Calculated work function and mean nearest-neighbour distance of films that contain sodium

The table lists the work function and mean nearest-neighbour distance of 14 films that contain sodium, calculated with PBEsol in the unnamed plane-wave code.

```
crystal          crystal structure                     film  work function (eV)  mean nearest-neighbour distance (Å)
CsNaNF(100)                      –   7 Å, Na at the surface                 1.2                               2.2362
NaMoO2(11-20)                 R-3m                    7.1 Å                 2.5                               2.1022
Na3Sn(100)                  I4/mmm                    4.8 Å                 2.7                               3.1633
NaMoSO(11-20)                  R3m                    6.1 Å                 3.1                               2.1483
NaLi(110)                        –  10 Å, Na at the surface                 3.1                               2.9466
NaMnP(100)                  P4/nmm                    9.3 Å                 3.2                               2.4693
Na2CdSn(100)                     –  10 Å, Cd at the surface                 3.3                               3.1293
NaAuPb(110)                   Fmmm                    7.3 Å                 3.4                               2.9437
Th3Na(111)              Cu3Au type                   11.4 Å                 3.5                               3.3693
Na3Bi(0001)               P6_3/mmc                   14.0 Å                 3.8                               3.2471
NaCrS2(11-20)                 R-3m                    3.5 Å                 3.9                               2.3885
Na11Au4Bi5(110)                  –  13 Å, Au at the surface                 3.9                               3.0208
NaLiGa8(010)                  C2/m                    6.3 Å                 4.0                               2.6365
KNaRhF6(10-10)                   –  10 Å, Na at the surface                 6.2                               2.0467
```

In this table, the mean nearest-neighbour distance and the work function show no clear relation. KNaRhF6(10-10) has the largest work function in the table, at 6.2 eV, and CsNaNF(100) the smallest, at 1.2 eV.